## Calculated mean nearest-neighbour distance and density for crystals of two elements

This table lists the mean nearest-neighbour distance and density of 11 crystals of two elements, calculated with RPBE in SIESTA. The mean atomic mass is determined by the formula and is therefore independent of the method used.

```
crystal,structure,mean nearest-neighbour distance (Å),mean atomic mass (u),density (g/cm³)
MoO3,ReO3 type,1.9187,36.0,4.230
TaC,P6_3/mmc,2.1549,96.5,12.005
Ti2O,CdI2 type,2.1711,37.2,4.889
NiS,P4_2/m,2.2192,45.4,5.013
TaMn2,P6_3/mmc,2.5202,96.9,12.009
SiSn,Cm,2.5384,73.4,4.273
Zn2Cu,cubic Laves,2.6292,64.8,7.423
TaV2,cubic Laves,2.6886,94.3,10.105
TaAl2,Cmmm,2.7471,78.3,7.945
HfMo2,cubic Laves,2.8501,123.5,11.109
HgTe,wurtzite,2.8787,164.1,7.389
```

Of the crystals listed, HgTe has the largest mean nearest-neighbour distance (2.8787 Å) and MoO3 the smallest (1.9187 Å). As a tendency, the mean atomic mass is higher for crystals whose mean nearest-neighbour distance is larger. One case that departs from this is Zn2Cu, whose mean nearest-neighbour distance of 2.6292 Å exceeds the 2.1549 Å of TaC, while its mean atomic mass of 64.8 u is lower than the 96.5 u of TaC. TaC and Ti2O have nearly the same mean nearest-neighbour distance (2.1549 Å and 2.1711 Å) but clearly different values of the mean atomic mass (96.5 u and 37.2 u).